Calculated mean nearest-neighbour distance, density and minimum direct gap of crystals of two elements

Listed: 12 crystals of two elements, with their mean nearest-neighbour distance, density and minimum direct gap from LAK calculations in VASP. No calculation is needed for the mean atomic mass, which follows from the formula.

```
crystal     structure  mean atomic mass (u)  mean nearest-neighbour distance (Å)  density (g/cm³)  minimum direct gap (eV)
MgH2             Pa-3                     9                                1.957             1.59                     4.15
Be2C     antifluorite                    10                                1.870             2.48                     4.74
SiC              P3m1                    20                                1.889             3.20                     3.78
Si3N4           I-43d                    20                                1.746             3.47                     5.36
RbI         rock salt                   106                                3.682             3.53                     4.31
ScN          P6_3/mmc                    29                                2.167             3.55                     1.81
Si2Sn            P3m1                    58                                2.493             3.79                     0.55
SiGe2        I4_1/amd                    58                                2.439             4.21                     1.04
Cu2O            Pn-3m                    48                                1.879             5.82                     0.81
GeTe        rock salt                   100                                3.055             5.83                     0.21
SnC            P6_3mc                    65                                2.209             6.53                     1.22
OsAs2            Pnnm                   113                                2.482            10.72                     1.23
```

In most cases, the crystal with the larger mean nearest-neighbour distance also has the higher mean atomic mass. This does not hold for MgH2 and Si3N4. The mean nearest-neighbour distance of MgH2, 1.957 Å, exceeds the 1.746 Å of Si3N4, but the mean atomic mass of MgH2 is lower: 9 u against 20 u. SiGe2 and OsAs2 have nearly the same mean nearest-neighbour distance (2.439 Å and 2.482 Å) but clearly different mean atomic masses: 58 u and 113 u.